## Crystals that contain gallium: elastic constant C11, estimated Vickers hardness and mean nearest-neighbour distance

The table lists the elastic constant C11, estimated Vickers hardness and mean nearest-neighbour distance of 12 crystals that contain gallium, calculated with SevenNet-l3i5 in SevenNet.

| crystal | C11 (GPa) | estimated Vickers hardness (GPa) | mean nearest-neighbour distance (Å) |
|---|---|---|---|
| Ga2SbP (P-4m2) | 104 | 5 | 2.4843 |
| AlGa3Sb3P (P3m1) | 70 | 3 | 2.5602 |
| Al2Ga4P3N3 (P3m1) | 132 | 6 | 2.1015 |
| AlGa4AsP4 (R3m) | 131 | 6 | 2.3869 |
| Ga6As5P (P3m1) | 108 | 5 | 2.4570 |
| Ga2AsP (I-42d) | 99 | 5 | 2.4088 |
| Ga2In2Sb3P (R3m) | 61 | 3 | 2.6218 |
| GaP (zinc blende) | 108 | 6 | 2.3839 |
| Al2Ga4As3P3 (P3m1) | 115 | 5 | 2.4162 |
| GaAs (zinc blende) | 89 | 4 | 2.4911 |
| AlGa3In2As6 (P3m1) | 94 | 4 | 2.5224 |
| GaN (wurtzite) | 314 | 14 | 1.9659 |

In most pairs of crystals, the one with the higher elastic constant C11 also has the higher estimated Vickers hardness. Al2Ga4As3P3 breaks the pattern relative to GaP. Its elastic constant C11 is higher (115 GPa against 108 GPa), and still its estimated Vickers hardness is lower (5 GPa against 6 GPa).

Averaged over the 9 crystals that contain phosphorus, the elastic constant C11 is 103 GPa. The remaining crystals average 166 GPa. The elastic constant C11 ranges from 61 GPa for Ga2In2Sb3P to 314 GPa for GaN.